I calculated the effective electron mass and mean nearest-neighbour distance of 14 crystals of space group P3m1 with PBE. The program used was GPAW. The results are collected in the table.

```
crystal,electron mass (mₑ),mean nearest-neighbour distance (Å)
Cd4Te3Se,0.1,2.7868
ZnCdTe2,0.1,2.7235
BeCdHgTe3,0.1,2.6562
Mg3TeSeS,0.2,2.5810
Zn3Te2Se,0.1,2.5723
MgZnCdSe3,0.1,2.5519
Mg6TeSe2S3,0.2,2.5235
La2YAlO6,0.6,2.2017
Ba2SrHfTi2O9,0.7,2.1542
BaSr2Ti3O9,1.0,2.0602
ScGaN2,0.2,2.0227
SiSn3O8,0.3,1.7954
AlB3P2N2,0.3,1.7422
AlB3N4,0.7,1.5895
```

When the mean nearest-neighbour distance is larger, the effective electron mass is usually smaller. Comparing La2YAlO6 and ScGaN2 shows an exception. The mean nearest-neighbour distance is larger for La2YAlO6 (2.2017 Å) than for ScGaN2 (2.0227 Å). The effective electron mass, however, is larger for La2YAlO6 (0.6 mₑ) than for ScGaN2 (0.2 mₑ). A similar mean nearest-neighbour distance does not mean a similar effective electron mass. BaSr2Ti3O9 and ScGaN2 show this with a mean nearest-neighbour distance of 2.0602 Å and 2.0227 Å, but an effective electron mass of 1.0 mₑ and 0.2 mₑ.